Calculated Young's modulus and elastic constant C13 for crystals of three elements

We now look at 9 crystals of three elements. Their Young's modulus and elastic constant C13, as given below, come from PBEsol calculations carried out in VASP.

```
crystal           Young's modulus (GPa)  C13 (GPa)
YSc5N6 (P4/mmm)                   366.6       99.7
FePdPt2 (P4/mmm)                  234.9      190.6
Ti2AlCu (P4/mmm)                  164.4      111.7
SrCa2S3 (P-3m1)                    95.3       38.1
Y2GaN3 (P3m1)                      83.2       86.6
Al4Sb3As (R3m)                     77.4       31.3
ZnHgSe2 (P3m1)                     51.0       38.9
HgZnTe2 (P3m1)                     45.7       28.4
MgCd4Se5 (I-4m2)                   41.5       45.5
```

- There is a general tendency for the elastic constant C13 to be higher in crystals whose Young's modulus is higher.
- An exception appears with Al4Sb3As and MgCd4Se5. The elastic constant C13 of Al4Sb3As is lower (31.3 GPa, against 45.5 GPa for MgCd4Se5), even though Al4Sb3As has the higher Young's modulus (77.4 GPa, against 41.5 GPa).
- The Young's modulus ranges from 41.5 GPa for MgCd4Se5 up to 366.6 GPa for YSc5N6.